### Computed work function, surface energy and band gap of films with (010) faces that contain sulfur

The table lists the work function, surface energy and band gap of 11 films with (010) faces that contain sulfur. All values were calculated with PBEsol in VASP.

| crystal | crystal structure | film | work function (eV) | surface energy (J/m²) | band gap (eV) |
|---|---|---|---|---|---|
| Ta2S5(010) | Pmmn | 21.9 Å | 5.4 | 0.58 | 0.00 |
| CoSbS(010) | Pmn2_1 | 9.7 Å | 4.4 | 1.50 | 0.00 |
| CuAsS(010) | Pnma | 7.5 Å | 5.1 | 0.51 | 0.00 |
| TiVS2(010) | Pmc2_1 | 5.8 Å | 3.0 | 1.88 | 0.00 |
| TiNiS2(010) | Imm2 | 16.9 Å | 4.9 | 1.52 | 0.00 |
| ZnNiS4(010) | P2_1/c | 11.4 Å | 4.9 | 0.32 | 0.00 |
| AgS(010) | C2/c | 6.4 Å | 4.9 | 0.83 | 0.00 |
| NbVS4(010) | Cmmm | 12.4 Å | 5.3 | 0.39 | 0.00 |
| Zn3CdS4(010) | Amm2 | 14.0 Å | 4.9 | 1.38 | 0.00 |
| PdSeS(010) | Pca2_1 | 17.1 Å | 5.1 | 0.85 | 0.00 |
| Ti3SeS2(010) | Cm | 9.8 Å | 3.7 | 1.77 | 0.00 |

In most pairs of crystals, the one with the higher surface energy had the smaller work function. Not every pair followed it. Ta2S5(010) had a higher surface energy than ZnNiS4(010) (0.58 J/m² against 0.32 J/m²), but a work function of 5.4 eV, which was larger than the 4.9 eV of ZnNiS4(010). The mean surface energy was 1.72 J/m² for the 3 crystals that contain titanium and 0.79 J/m² for the rest. TiVS2(010) came out with the highest surface energy (1.88 J/m²), while ZnNiS4(010) had the lowest (0.32 J/m²).